**Computed density and elastic constant C33, crystals that contain selenium**

The table gives density and elastic constant C33 for 9 crystals that contain selenium, calculated with SevenNet-l3i5 in SevenNet 0.13.0.

| crystal | structure | density (g/cm³) | C33 (GPa) |
|---|---|---|---|
| TiPbSeO2 | P4mm | 6.6 | 85.2 |
| MgPbSeS | P4/mmm | 5.8 | 125.2 |
| Zn5Hg2SeS6 | R3m | 5.3 | 113.6 |
| Al3GaSe6 | R-3 | 4.7 | 70.7 |
| Sc2GaInSe6 | P-3m1 | 4.6 | 97.8 |
| MgZnCdSe3 | P3m1 | 4.5 | 81.5 |
| MgZnSe2 | R3m | 4.1 | 81.9 |
| Nb2Se5 | I4/mmm | 3.2 | 44.5 |
| Mg6Se5S | R3 | 3.0 | 74.2 |

Of the crystals listed, TiPbSeO2 has the highest density (6.6 g/cm³). The lowest belongs to Mg6Se5S (3.0 g/cm³). On the whole, the density is higher where the elastic constant C33 is higher. Not every pair follows the tendency. MgZnSe2 has a higher elastic constant C33 than Al3GaSe6 (81.9 GPa and 70.7 GPa), but its density is lower (4.1 g/cm³ and 4.7 g/cm³).